## Calculated minimum optical phonon frequency and Poisson's ratio of crystals of space group R3m that contain phosphorus

This table contains minimum optical phonon frequency and Poisson's ratio of 11 crystals of space group R3m that contain phosphorus. The values come from SevenNet-l3i5 calculations run in SevenNet.

| crystal | min. optical phonon at Γ (cm⁻¹) | Poisson's ratio |
|---|---|---|
| InTlP2 | 51.70 | 0.2328 |
| AlIn4P5 | 46.49 | 0.2540 |
| Ga4Sb2AsP | 38.21 | 0.2868 |
| B5As4P | 74.97 | 0.2892 |
| Ga5SbAs3P | 38.36 | 0.2929 |
| Al5SbAs3P | 44.69 | 0.2931 |
| Al4AsP3 | 69.46 | 0.2955 |
| In5As4P | 32.55 | 0.2976 |
| Ga6InSb5P2 | 21.35 | 0.3005 |
| In5SbAs3P | 27.17 | 0.3029 |
| AlIn3Bi2P2 | 20.18 | 0.3671 |

Where the minimum optical phonon frequency is higher, the Poisson's ratio is usually lower. The tendency does not hold for Al4AsP3 compared with Ga4Sb2AsP. With minimum optical phonon frequency values of 69.46 cm⁻¹ and 38.21 cm⁻¹, their Poisson's ratios are 0.2955 and 0.2868, so the Poisson's ratio of Al4AsP3 is higher. A second exception is B5As4P against InTlP2: the minimum optical phonon frequency of B5As4P is higher (74.97 cm⁻¹ against 51.70 cm⁻¹), yet its Poisson's ratio is higher (0.2892 against 0.2328). The mean minimum optical phonon frequency is 33.24 cm⁻¹ among the 6 crystals that contain indium and 53.14 cm⁻¹ among the rest. Some of these crystals exist only on paper, and calculations of this kind cannot show whether all of them can be made.